Formation energy and band gap across crystals that contain gallium

Below are 16 crystals that contain gallium. The formation energy and band gap in the table come from PBEsol calculations run in Quantum ESPRESSO 7.5.

| crystal | structure | formation energy (eV/atom) | band gap (eV) |
|---|---|---|---|
| Al2Ga5InN8 | P-42m | -0.728 | 1.8 |
| AlGaS3 | R-3 | -0.850 | 1.6 |
| Al2GaIn3N6 | P31m | -0.525 | 0.8 |
| Y2Ga3N5 | I4/mmm | -0.751 | 0.4 |
| YGaN2 | P-4m2 | -0.910 | 0.4 |
| Ga6In6SbAs2P9 | Pm | -0.243 | 0.3 |
| Ga3InB2As6 | P3m1 | 0.038 | 0.0 |
| AlGa5Sb3P3 | R3 | -0.176 | 0.0 |
| Ga3In3As5P | Cm | -0.225 | 0.0 |
| Ga4SbAsP4 | R3m | -0.156 | 0.0 |
| Na3Ga2In3N6 | P-6 | 0.148 | 0.0 |
| Ga5Sb4N | Imm2 | -0.030 | 0.0 |
| ScGa3B3 | R3m | 0.276 | 0.0 |
| Ga4CdSb4S | R3m | -0.216 | 0.0 |
| Al2Ga6As7N | P3m1 | -0.264 | 0.0 |
| Ga2B2SbAsN2 | Pm | -0.115 | 0.0 |

There is a tendency for the formation energy to be lower where the band gap is larger. Al2Ga5InN8 and YGaN2 go against this: the band gap of Al2Ga5InN8 is larger (1.8 eV against 0.4 eV), yet its formation energy is higher (-0.728 eV/atom against -0.910 eV/atom).